# Calculated density of states near the Fermi level and defect formation energy of point defects in crystals that contain nitrogen

We computed the density of states near the Fermi level and defect formation energy of 10 point defects in crystals that contain nitrogen with r2SCAN in VASP. The values are listed below.

| crystal | crystal structure | defect | DOS within 0.4 eV of the Fermi level (states/eV per atom) | defect formation energy (eV) |
|---|---|---|---|---|
| AlGaAsN | P3m1 | N vacancy, cell of 35 atoms | 0.189 | 1.901 |
| HfN | NiAs type | C interstitial, cell of 37 atoms | 0.232 | 4.533 |
| Hf3Ti3C2N4 | Cm | Ti vacancy (next to 3 C and 3 N), cell of 35 atoms | 0.241 | 4.772 |
| TaMoN2 | P6_3/mmc | Ta-on-Mo antisite, cell of 32 atoms | 0.264 | -1.322 |
| Zr3NbC2N2 | R-3m | Zr-on-Nb antisite, cell of 32 atoms | 0.297 | -0.627 |
| Ti2CN | Pmmn | C vacancy, cell of 31 atoms | 0.310 | 1.345 |
| Hf2Ti2CN3 | R3m | N interstitial, cell of 33 atoms | 0.313 | 2.918 |
| Zr2HfTiN4 | R3m | Zr-on-Ti antisite, cell of 32 atoms | 0.326 | -0.025 |
| Hf2InN | P6_3/mmc | In interstitial, cell of 33 atoms | 0.333 | 5.233 |
| RuWN | P4/nmm | Ru vacancy, cell of 23 atoms | 0.644 | 1.577 |

In this table, the density of states near the Fermi level and the defect formation energy show no clear relation to each other. Of all entries, the Ru vacancy in RuWN shows the highest density of states near the Fermi level, at 0.644 states/eV per atom, while the N vacancy in AlGaAsN shows the lowest density of states near the Fermi level, at 0.189 states/eV per atom. Each defect is neutral, and its energy is computed for atoms exchanged with the pure elements.